Band gaps of crystals of three elements

The table below lists the band gaps of 13 crystals of three elements, which we calculate with HSE06@PBE in GPAW. We relax the crystal structures with PBE+D3(BJ) before these calculations. The mean atomic mass needs no calculation, since the formula fixes it.

| crystal | structure | mean atomic mass (u) | band gap (eV) |
|---|---|---|---|
| Sn3Se2S4 | P-3m1 | 71.4 | 1.2 |
| Ag4I3Cl | P3m1 | 106.0 | 2.0 |
| CaMg2Cl6 | C2/m | 33.5 | 6.6 |
| Ga3Se3N | P-62m | 65.7 | 2.0 |
| YBiTe3 | R3m | 136.1 | 1.2 |
| Zr2Hf3S10 | P-3m1 | 69.2 | 1.7 |
| GeSiC2 | P-6m2 | 31.2 | 2.1 |
| MoTeSe | P-3m1 | 100.8 | 0.8 |
| BPS4 | I222 | 28.3 | 2.9 |
| ZrAsBr | P3m1 | 82.0 | 2.0 |
| NbSbO4 | Pmn2_1 | 46.4 | 4.0 |
| WMo3S8 | Pm | 60.7 | 1.3 |
| ZrPCl | P3m1 | 52.5 | 2.5 |

The table places CaMg2Cl6 at one end of the band gap range, with 6.6 eV, and MoTeSe at the other, with 0.8 eV. In most cases, a higher mean atomic mass goes together with a smaller band gap. The tendency does not hold for Ag4I3Cl and Sn3Se2S4. With 106.0 u against 71.4 u, Ag4I3Cl has the higher mean atomic mass, yet its band gap (2.0 eV) is larger than that of Sn3Se2S4 (1.2 eV). For the 3 crystals that contain chlorine, the mean band gap is 3.7 eV. For all others it is 1.9 eV.